## Calculated band gap and surface energy of films that contain oxygen

The following table holds calculated values of the band gap and surface energy for 9 films that contain oxygen. The calculations were done with LDA in GPAW 26.7.0.

| crystal | crystal structure | film | band gap (eV) | surface energy (J/m²) |
|---|---|---|---|---|
| TiNbO4(010) | Cmmm | 10.0 Å | 0.0 | 0.792 |
| CaHfO2F2(11-20) | R3m | 7.3 Å | 4.7 | 0.824 |
| CuO(101) | P4_2/mmc | 7.5 Å | 0.0 | 0.925 |
| TiSnO4(100) | I-4m2 | 7.6 Å | 2.8 | 0.935 |
| InCuO2(11-20) | P6_3/mmc | 6.6 Å | 0.4 | 1.058 |
| LaRhO3(100) | Pnma | 5.7 Å | 0.0 | 1.533 |
| Al2CO(11-20) | P-6m2 | 5.1 Å | 1.8 | 1.539 |
| MgZnO2(11-20) | R-3m | 8.9 Å | 1.2 | 2.082 |
| HfO2(010) | P2_1/c | 5.1 Å | 1.9 | 2.973 |

The surface energy is highest for HfO2(010) (2.973 J/m²) and lowest for TiNbO4(010) (0.792 J/m²). No clear tendency is found when the band gap is compared with the surface energy in this set.